## Computed band gap, effective electron mass and density of crystals that contain niobium

We report the band gap, effective electron mass and density of 7 crystals that contain niobium. All values were obtained from rVV10 calculations performed with the unnamed plane-wave code.

```
crystal           band gap (eV)  electron mass (mₑ)  density (g/cm³)
NbBr3O (C2/m)               1.3                 1.8            4.660
Ca2NbBiO6 (Pmm2)            1.4                 2.1            4.716
NbSn2BiO6 (Pmm2)            1.5                 0.6            6.186
NbPb2BiO6 (Pmm2)            1.3                 0.5            7.768
NbPb2SbO6 (Pmm2)            0.6                 0.5            7.173
LaNbPb2O6 (Pmm2)            1.7                 0.4            6.939
Nb2Sn3S10 (C2/m)            0.4                 0.6            4.125
```

Among the crystals considered, Ca2NbBiO6 has the largest effective electron mass (2.1 mₑ), while LaNbPb2O6 has the smallest (0.4 mₑ). In general, the density is lower where the effective electron mass is larger, although the relation is not strict. A counterexample is given by Ca2NbBiO6 and Nb2Sn3S10. With an effective electron mass of 2.1 mₑ, Ca2NbBiO6 exceeds Nb2Sn3S10 (0.6 mₑ) in this respect, but its density, 4.716 g/cm³, is higher than the 4.125 g/cm³ found for Nb2Sn3S10. The mean effective electron mass is 0.5 mₑ for the 3 crystals that contain lead and 1.3 mₑ for all others.